The table lists the maximum shift of a host atom, outward shift of the neighbours and defect formation energy of 9 point defects in crystals that contain palladium, calculated with PET-MAD-S 1.6 in UPET 0.3.1.

```
crystal    crystal structure                                                       defect  max. shift of a host atom (Å)  mean outward shift of neighbours (Å)  defect formation energy (eV)
Rb2AgPdF6             I4/mmm                                  F vacancy, cell of 29 atoms                           0.28                                −0.203                           3.0
Sc2Al3Pd3              P-4m2  Al-on-Sc antisite (next to 4 Al and 8 Pd), cell of 32 atoms                           0.10                                −0.063                           0.4
BaPd2As2              P4/mmm                                 Pd vacancy, cell of 29 atoms                           0.08                                −0.062                           0.9
LiPd2Sn              Heusler                                 Pd vacancy, cell of 31 atoms                           0.07                                −0.059                           1.0
PdBi               NiAs type                          Pd-on-Bi antisite, cell of 32 atoms                           0.06                                −0.034                           0.6
Mg4Pd3                   R-3  Pd-on-Mg antisite (next to 7 Mg and 7 Pd), cell of 28 atoms                           0.15                                −0.012                           1.8
ZnPd                  P4/mmm                          Zn-on-Pd antisite, cell of 32 atoms                           0.06                                −0.002                           0.0
Pd6Si2Ge               P-62m                                 Si vacancy, cell of 26 atoms                           1.68                                 0.047                           1.4
CaPd2Si2              I4/mmm                                 Si vacancy, cell of 24 atoms                           0.20                                 0.121                           1.9
```

A larger maximum shift of a host atom tends to go with a higher defect formation energy, although not in every case. One departure from the trend concerns the Al-on-Sc antisite in Sc2Al3Pd3 and the Pd vacancy in LiPd2Sn. The maximum shift of a host atom is 0.10 Å for the Al-on-Sc antisite in Sc2Al3Pd3 and 0.07 Å for the Pd vacancy in LiPd2Sn, while the defect formation energy is 0.4 eV and 1.0 eV respectively, so the defect formation energy of the Al-on-Sc antisite in Sc2Al3Pd3 is lower. The defects considered carry no charge, and the reference for their energies is exchange of atoms with the pure elements.